Computed Young's modulus and Poisson's ratio for crystals that contain scandium

I ran PBE calculations in VASP for 18 crystals that contain scandium, and the table below gives the Young's modulus and Poisson's ratio that came out of them.

<table>
<tr><th>crystal</th><th>Young's modulus (GPa)</th><th>Poisson's ratio</th></tr>
<tr><td>Sc3AlN4 (P4/mmm)</td><td>373.0</td><td>0.193</td></tr>
<tr><td>Sc3GaN4 (Pm-3m)</td><td>337.1</td><td>0.209</td></tr>
<tr><td>YbScSi2 (Amm2)</td><td>124.2</td><td>0.222</td></tr>
<tr><td>Sc2InN3 (Immm)</td><td>291.0</td><td>0.237</td></tr>
<tr><td>YScInN3 (P-3m1)</td><td>265.5</td><td>0.239</td></tr>
<tr><td>ScInN2 (P4/mmm)</td><td>276.5</td><td>0.240</td></tr>
<tr><td>Y2ScInN4 (C2/m)</td><td>249.2</td><td>0.248</td></tr>
<tr><td>ScAlGaN3 (P3m1)</td><td>322.2</td><td>0.250</td></tr>
<tr><td>ScAl2BiO6 (R3)</td><td>223.8</td><td>0.258</td></tr>
<tr><td>ScAlO3 (R3c)</td><td>247.9</td><td>0.268</td></tr>
<tr><td>Sc2GaN3 (P-3m1)</td><td>264.9</td><td>0.279</td></tr>
<tr><td>ScAl2InN4 (P3m1)</td><td>183.3</td><td>0.303</td></tr>
<tr><td>ScAlIn2O6 (P-6m2)</td><td>180.0</td><td>0.318</td></tr>
<tr><td>ScAuGe (half-Heusler)</td><td>103.2</td><td>0.321</td></tr>
<tr><td>ScZnInO4 (R3m)</td><td>138.6</td><td>0.337</td></tr>
<tr><td>ScInN2 (P-4m2)</td><td>121.0</td><td>0.345</td></tr>
<tr><td>YScAlInN4 (Cm)</td><td>119.4</td><td>0.348</td></tr>
<tr><td>ScSb (P6_3/mmc)</td><td>31.6</td><td>0.393</td></tr>
</table>

The Poisson's ratio ranges from 0.193 for Sc3AlN4 up to 0.393 for ScSb. The Poisson's ratio and the Young's modulus broadly run against each other here, so that a higher Poisson's ratio usually comes with a lower Young's modulus. Not every pair fits, though. Sc2GaN3 has a Poisson's ratio of 0.279 and YbScSi2 one of 0.222, so Sc2GaN3 is the one with the higher Poisson's ratio, and still its Young's modulus of 264.9 GPa is higher than the 124.2 GPa of YbScSi2. Whether all of these crystals can be made is not something these calculations can tell, and some of them exist only on paper so far.